### Calculated volume per atom, density and formation energy, crystals that contain germanium

This table holds volume per atom, density and formation energy of 10 crystals that contain germanium. None of it is measured. I calculated everything with SevenNet-0+D3(BJ) in SevenNet.

| crystal | structure | volume per atom (Å³) | density (g/cm³) | formation energy (eV/atom) |
|---|---|---|---|---|
| TiGeO4 | P6_3mc | 22.942 | 2.226 | -2.2930 |
| Ca3GeO | Pm-3m | 20.498 | 3.384 | -1.7014 |
| SiGeO4 | P-6m2 | 19.017 | 2.397 | -2.1753 |
| SiGeO4 | P6_3mc | 19.009 | 2.398 | -2.1743 |
| Ge2N2O | Cmc2_1 | 13.845 | 4.540 | -0.6511 |
| GeO2 | P3_221 | 13.595 | 4.260 | -1.7042 |
| Li2SiGeO5 | Cc | 12.008 | 2.990 | -2.3218 |
| ZrGeO4 | Pmn2_1 | 11.306 | 5.577 | -2.5163 |
| SiGeSn2O8 | I-4 | 10.269 | 6.281 | -1.9306 |
| GeO2 | Pbcn | 9.353 | 6.192 | -1.7313 |

A larger volume per atom tends to go with a lower density, though not in every case. Compare Ca3GeO and SiGeO4 (P6_3mc). The volume per atom of Ca3GeO is larger (20.498 Å³ against 19.009 Å³), but its density, 3.384 g/cm³, is higher than that of SiGeO4 (P6_3mc), 2.398 g/cm³. Why is Ca3GeO denser than SiGeO4 (P6_3mc) despite more room per atom? Density is mean atomic mass divided by volume per atom, and the mean atomic mass of Ca3GeO is higher: 42 u against 27 u. The tendency fails likewise for Ge2N2O and Li2SiGeO5. Of the two, Ge2N2O has the larger volume per atom (13.845 Å³ versus 12.008 Å³), but its density is higher, at 4.540 g/cm³ versus 2.990 g/cm³. I note that Ge2N2O has the larger volume per atom and still the higher density. The reason is the mass of its atoms, 38 u on average compared with 22 u for Li2SiGeO5.